A comparison of electron affinity, ionisation energy and minimum direct gap across sheets that contain bromine

The table below lists the electron affinity, ionisation energy and minimum direct gap of 7 sheets that contain bromine, as calculated with LDA in VASP. The structures used here are those obtained from a previous relaxation with PBE+D3(BJ).

| crystal | form | electron affinity (eV) | ionisation energy (eV) | minimum direct gap (eV) |
|---|---|---|---|---|
| AuBr | 3 layers | 4.049 | 5.515 | 1.47 |
| TiBrN | single layer | 5.951 | 6.462 | 0.51 |
| NbSe2Br2 | single layer | 4.439 | 5.439 | 1.02 |
| ZnGeBr6 | 2 layers | 5.814 | 7.095 | 1.30 |
| MgGeBr6 | single layer | 5.817 | 7.273 | 1.48 |
| InBrO | 2 layers | 5.292 | 7.335 | 2.09 |
| CaCdBr4 | 2 layers | 4.519 | 7.530 | 3.05 |

The ionisation energy and the minimum direct gap rise together in most cases, though not in every pair of crystals. TiBrN departs from this tendency. Its ionisation energy is higher than that of AuBr (6.462 eV against 5.515 eV), yet its minimum direct gap is smaller (0.51 eV against 1.47 eV). The ionisation energy ranges from 5.439 eV for NbSe2Br2 to 7.530 eV for CaCdBr4.